## Crystals that contain tellurium compared by minimum direct gaps

I run WC calculations in PySCF 2.15.1 for 7 crystals that contain tellurium, and the table shows the resulting minimum direct gaps. Before these calculations, r2SCAN serves to relax the crystal structures. I include the mean atomic mass for comparison, but it comes straight from the formula, not from the calculations.

| crystal | structure | mean atomic mass (u) | minimum direct gap (eV) |
|---|---|---|---|
| Ba2TeS | R-3m | 108.6 | 1.885 |
| ZnAlInTe2S2 | C2 | 75.2 | 0.875 |
| Zn2PbTe2Se | Cm | 112.0 | 0.791 |
| K2Te | antifluorite | 68.6 | 2.114 |
| ZnTe | zinc blende | 96.5 | 1.161 |
| CdTe | zinc blende | 120.0 | 0.523 |
| Pb3Te2Se | P-3m1 | 159.3 | 0.574 |

As a rule, though not a strict one, a crystal with a higher mean atomic mass has a smaller minimum direct gap. Compare Ba2TeS with ZnAlInTe2S2. The mean atomic mass is 108.6 u for Ba2TeS and 75.2 u for ZnAlInTe2S2. The minimum direct gap is 1.885 eV and 0.875 eV. So Ba2TeS has the higher mean atomic mass and yet the larger minimum direct gap. Of all the crystals here, K2Te comes out with the largest minimum direct gap (2.114 eV), while CdTe has the smallest (0.523 eV).